Density and mean nearest-neighbour distance, crystals that contain indium

6 crystals that contain indium. Columns: density and mean nearest-neighbour distance. Values calculated with MACE-MPA-0, run in MACE 0.3.16. The mean atomic mass column comes from the formula, not from the calculations.

\begin{tabular}{lrrrr}
\hline
crystal & structure & density (g/cm³) & mean atomic mass (u) & mean nearest-neighbour distance (Å) \\
\hline
Al2GaInP4 & R3m & 3.39 & 45 & 2.4003 \\
In2BN3 & P3m1 & 6.23 & 47 & 1.8622 \\
MnIn2O4 & spinel & 6.02 & 50 & 2.1493 \\
AlGaIn2AsP3 & Pmm2 & 4.23 & 62 & 2.4615 \\
SrAl2InSb & P3m1 & 4.34 & 76 & 2.8716 \\
In2BiP & P3m1 & 5.98 & 117 & 2.6719 \\
\hline
\end{tabular}

Crystals with a larger mean nearest-neighbour distance mostly have a higher mean atomic mass as well. Exception: Al2GaInP4 has the larger mean nearest-neighbour distance (2.4003 Å vs 1.8622 Å for In2BN3), but its mean atomic mass is lower (45 u vs 47 u). SrAl2InSb has the largest mean nearest-neighbour distance in the table, 2.8716 Å. In2BN3 has the smallest, 1.8622 Å.